# Calculated volume per atom, elastic constant C11, minimum optical phonon frequency and elastic constant C12: crystals that contain lutetium

Here 6 crystals that contain lutetium are listed with volume per atom, elastic constant C11, minimum optical phonon frequency and elastic constant C12. These values were calculated in UPET with PET-MAD-S 1.6+D3(BJ).

| crystal | volume per atom (Å³) | C11 (GPa) | min. optical phonon at Γ (cm⁻¹) | C12 (GPa) |
|---|---|---|---|---|
| LuAgPF (R3m) | 16.2 | 160.05 | 88.04 | 90.3 |
| LuSc3N4 (P-43m) | 14.7 | 165.30 | 159.92 | 122.1 |
| LuAgNF (R3m) | 14.5 | 194.45 | 54.77 | 68.0 |
| LuYV2O8 (I-4m2) | 12.9 | 251.72 | 75.19 | 53.4 |
| Lu2ScInN4 (I-4m2) | 12.4 | 367.98 | 137.12 | 81.1 |
| Lu2ScInN4 (R3m) | 12.4 | 378.40 | 89.33 | 92.5 |

The elastic constant C12 is highest for LuSc3N4 (122.1 GPa). It is lowest for LuYV2O8 (53.4 GPa). Where the elastic constant C12 is higher, the minimum optical phonon frequency is usually higher too. The tendency fails for LuAgPF and Lu2ScInN4 (I-4m2). The elastic constant C12 is 90.3 GPa for LuAgPF and 81.1 GPa for Lu2ScInN4 (I-4m2). The minimum optical phonon frequency is 88.04 cm⁻¹ for LuAgPF and 137.12 cm⁻¹ for Lu2ScInN4 (I-4m2), so that of LuAgPF is lower. The mean elastic constant C12 is 98.6 GPa for crystals that contain scandium. There are 3 of them. The remaining crystals average 70.6 GPa.